The table lists mean nearest-neighbour distance and formation energy for 14 crystals of four elements, calculated with PBEsol in VASP. The column of mean atomic mass needs no calculation, since the formula fixes it.

```
crystal             mean nearest-neighbour distance (Å)  mean atomic mass (u)  formation energy (eV/atom)
CaCeSbO (P4/nmm)                                  2.721                  79.5                     −1.7922
ZrHf3Nb4N8 (P-6m2)                                2.205                  69.4                     −1.6254
NaLi4ReO6 (C2)                                    1.975                  27.7                     −1.9537
ScAl4InN6 (C2/m)                                  2.037                  29.3                     −1.1222
Ba6LiBiN2 (P-6m2)                                 2.898                 106.8                     −0.5972
RbNaLi2Se4 (P-6m2)                                2.775                  54.8                     −0.7199
ScGa4InN6 (Cm)                                    1.971                  43.6                     −0.6678
ZnPbSeS (Pmm2)                                    2.555                  95.9                     −0.4113
TiAgPdSi (F-43m)                                  2.681                  72.6                     −0.3370
Al4Ga4SbP7 (Pm)                                   2.373                  45.3                     −0.4196
Zn2Hg2SeS3 (R3m)                                  2.427                  88.4                     −0.4315
SrYCo4C4 (F222)                                   2.053                  46.0                     −0.1252
MgSc4P4O (P-43m)                                  2.198                  34.4                     −1.2250
V2CoIrSi8 (R3m)                                   2.370                  48.1                     −0.3470
```

With 2.898 Å, Ba6LiBiN2 tops the table in mean nearest-neighbour distance. At the bottom is ScGa4InN6, with 1.971 Å. Where the mean nearest-neighbour distance is larger, the mean atomic mass is usually higher too. One case against the tendency is RbNaLi2Se4 versus Zn2Hg2SeS3: mean nearest-neighbour distance 2.775 Å against 2.427 Å, but mean atomic mass 54.8 u against 88.4 u, so the mean atomic mass of RbNaLi2Se4 is lower. CaCeSbO is another exception: its mean nearest-neighbour distance is larger than that of ZnPbSeS (2.721 Å against 2.555 Å), yet its mean atomic mass is lower (79.5 u against 95.9 u). The mean nearest-neighbour distance of ZrHf3Nb4N8 (2.205 Å) is close to that of MgSc4P4O (2.198 Å), while the mean atomic masses differ clearly (69.4 u and 34.4 u).

Such calculations do not establish that each crystal can be made, and some of them exist only on paper.